For 9 crystals that contain carbon, the following table gives the bulk modulus and elastic constant C33 as calculated with PET-MAD-S 1.6 in UPET 0.3.1.

| crystal | structure | bulk modulus (GPa) | C33 (GPa) |
|---|---|---|---|
| KIn2TlC2 | P-6m2 | 48.83 | 63.76 |
| SiPbC2 | P6_3mc | 134.30 | 281.34 |
| ZnCdC2N4 | R-3m | 107.45 | 326.26 |
| Hf2Ta3C5 | R-3m | 245.92 | 375.98 |
| NbWC | R3m | 258.17 | 416.06 |
| Ti3VC4 | I4/mmm | 245.76 | 520.90 |
| WC | wurtzite | 260.60 | 542.23 |
| ZrNbC2 | P4/mmm | 248.41 | 555.93 |
| Ta2WCN2 | P3m1 | 281.31 | 693.83 |

The bulk modulus is highest for Ta2WCN2, at 281.31 GPa, and lowest for KIn2TlC2, at 48.83 GPa. The elastic constant C33 and the bulk modulus largely go together: a higher elastic constant C33 usually comes with a higher bulk modulus. An exception is ZnCdC2N4: its elastic constant C33 of 326.26 GPa is higher than that of SiPbC2 (281.34 GPa), while its bulk modulus of 107.45 GPa is lower than that of SiPbC2 (134.30 GPa). The mean bulk modulus is 266.69 GPa among the 3 crystals that contain tungsten and 171.78 GPa among the others.